**Calculated band gaps of crystals that contain arsenic**

For 13 crystals that contain arsenic, the table gives the band gaps obtained from LDA calculations in FLEUR. Before these calculations, all structures were relaxed with HSE06. Unlike the other columns, the mean atomic mass comes from the formula rather than from the calculations. As is usual for LDA, the calculated band gaps tend to be smaller than measured ones.

```json
[
  {"crystal": "ZnGeAs2 (I-42d)", "mean atomic mass (u)": 72, "band gap (eV)": 0.000},
  {"crystal": "MgZnGe2As4 (I-4)", "mean atomic mass (u)": 67, "band gap (eV)": 0.170},
  {"crystal": "MgGeSbAs (I2_12_12_1)", "mean atomic mass (u)": 73, "band gap (eV)": 0.200},
  {"crystal": "SrCa2AsN (P4/mmm)", "mean atomic mass (u)": 51, "band gap (eV)": 0.205},
  {"crystal": "Cd2SiGeAs2P2 (P1)", "mean atomic mass (u)": 67, "band gap (eV)": 0.541},
  {"crystal": "Mg2Ge2SbAs2P (C2)", "mean atomic mass (u)": 62, "band gap (eV)": 0.584},
  {"crystal": "B2SbAs (Cm)", "mean atomic mass (u)": 55, "band gap (eV)": 0.612},
  {"crystal": "CdSiAsP (Cc)", "mean atomic mass (u)": 62, "band gap (eV)": 1.046},
  {"crystal": "MgGeAsP (I2_12_12_1)", "mean atomic mass (u)": 51, "band gap (eV)": 1.092},
  {"crystal": "Ba2TaAsO6 (Fm-3m)", "mean atomic mass (u)": 63, "band gap (eV)": 2.286},
  {"crystal": "InAsO3 (R3m)", "mean atomic mass (u)": 48, "band gap (eV)": 2.473},
  {"crystal": "InAsF6 (R-3)", "mean atomic mass (u)": 38, "band gap (eV)": 4.098},
  {"crystal": "YAsO3 (R3m)", "mean atomic mass (u)": 42, "band gap (eV)": 4.172}
]
```

- The largest band gap in the table belongs to YAsO3 (4.172 eV), the smallest to ZnGeAs2 (0.000 eV).
- In general, a higher mean atomic mass goes with a smaller band gap in this table.
- With a mean atomic mass of 63 u, Ba2TaAsO6 exceeds SrCa2AsN (51 u) in this respect, yet the band gap of Ba2TaAsO6, 2.286 eV, is larger than that of SrCa2AsN, 0.205 eV.